## Results for crystals of space group C2/c: volume per atom, formation energy and maximum atomic spin moment

The table lists the volume per atom, formation energy and maximum atomic spin moment of 11 crystals of space group C2/c, calculated with PBE+U in VASP. The mean atomic mass followed directly from the chemical formula. Whether all of these crystals can be made was not settled by the calculations, and some are known only on paper.

```
crystal     volume per atom (Å³)  formation energy (eV/atom)  mean atomic mass (u)  max. spin moment of an atom (μB)
Eu3B2Se6                   26.62                       -1.41                    86                               6.7
Cs3VGe2O7                  21.54                       -2.19                    54                               1.9
Ba3NiSi2O8                 14.47                       -3.07                    47                               1.8
Ni2AgF7                    12.59                       -1.85                    36                               1.7
SrCr4O7                    15.03                       -2.21                    34                               3.0
NaMnGe2O6                  12.18                       -2.11                    32                               3.9
VGaO2F2                    12.67                       -2.58                    32                               1.9
SrMnSi2O6                  12.54                       -3.11                    29                               4.6
MnCoSi2O6                  11.89                       -2.62                    27                               4.6
LiMnOF2                    11.30                       -2.69                    23                               3.9
LiCrSi2O6                  10.65                       -2.93                    21                               2.9
```

On the whole, the volume per atom rose with the mean atomic mass, though not in every case. A counterexample was Ba3NiSi2O8 compared with SrCr4O7. Its mean atomic mass of 47 u exceeded the 34 u of SrCr4O7, but its volume per atom of 14.47 Å³ was smaller than the 15.03 Å³ of SrCr4O7.